Here are 9 crystals of space group P-31m with their band gap, effective hole mass and lattice parameter c. Every value comes from a rev-vdW-DF2 calculation run in VASP.

| crystal | band gap (eV) | hole mass (mₑ) | c (Å) |
|---|---|---|---|
| AlSnTe3 | 0.324 | 0.475 | 7.286 |
| ZrSnCl6 | 2.353 | 0.751 | 7.142 |
| AlGeTe3 | 0.865 | 0.309 | 7.120 |
| ScSiTe3 | 0.466 | 0.275 | 7.073 |
| ZrGeCl6 | 2.428 | 0.887 | 6.736 |
| ZrPt2S6 | 0.912 | 0.718 | 5.938 |
| Zr2HfS6 | 0.780 | 0.704 | 5.814 |
| TiPt2S6 | 0.603 | 0.503 | 5.530 |
| CaSb2O6 | 2.663 | 3.206 | 4.997 |

Look down the table and a trend appears: crystals whose effective hole mass is larger usually have a band gap that is larger. Not every crystal fits. TiPt2S6 has an effective hole mass of 0.503 mₑ and AlGeTe3 one of 0.309 mₑ, so the effective hole mass of TiPt2S6 is larger. Yet the band gap of TiPt2S6 is smaller: 0.603 eV against 0.865 eV.